Table of outward shift of the neighbours, defect formation energy and maximum shift of a host atom for point defects in crystals that contain indium

The data cover 9 point defects in crystals that contain indium. Their outward shift of the neighbours, defect formation energy and maximum shift of a host atom were computed in MACE 0.3.16 at the MACE-MPA-0+D3(BJ) level.

\begin{tabular}{lrrrrr}
\hline
crystal & crystal structure & defect & mean outward shift of neighbours (Å) & defect formation energy (eV) & max. shift of a host atom (Å) \\
\hline
In3SbAs2 & P3m1 & In-on-Sb antisite, cell of 24 atoms & -0.043 & 1.0 & 0.102 \\
YSc2InN4 & P4mm & N vacancy (next to 1 In, 1 Sc and 4 Y), cell of 31 atoms & 0.032 & 2.8 & 0.151 \\
GaIn3O6 & R3 & O vacancy (site 2 of 2), cell of 39 atoms & 0.042 & 4.7 & 0.191 \\
Al3Ga2InN6 & Pm & N-on-Al antisite (site 3 of 3), cell of 24 atoms & 0.081 & 9.0 & 0.289 \\
In6Se5S & Cm & Se vacancy (site 1 of 5), cell of 35 atoms & -0.366 & 2.3 & 0.423 \\
AlGa2In3As6 & Cm & Ga vacancy (site 2 of 2), cell of 35 atoms & -0.280 & 2.6 & 0.491 \\
Al2InP3 & Imm2 & P vacancy (next to 2 Al and 2 In), cell of 29 atoms & -0.318 & 2.4 & 0.551 \\
Al2Ga3InN6 & Cm & Al vacancy (site 1 of 2), cell of 35 atoms & 0.338 & 8.2 & 0.667 \\
GaInTe2 & P-6m2 & Ga vacancy, cell of 31 atoms & -0.503 & 1.5 & 1.159 \\
\hline
\end{tabular}

In most cases, the crystal with the larger outward shift of the neighbours also has the higher defect formation energy. Some pairs break this pattern. The In-on-Sb antisite in In3SbAs2 and the Se vacancy in In6Se5S form an exception. The outward shift of the neighbours of the In-on-Sb antisite in In3SbAs2 is -0.043 Å, against -0.366 Å for the Se vacancy in In6Se5S. The defect formation energy of the In-on-Sb antisite in In3SbAs2 is 1.0 eV, which is lower than the 2.3 eV of the Se vacancy in In6Se5S. The pure elements serve as the source and sink of exchanged atoms. All defects are neutral.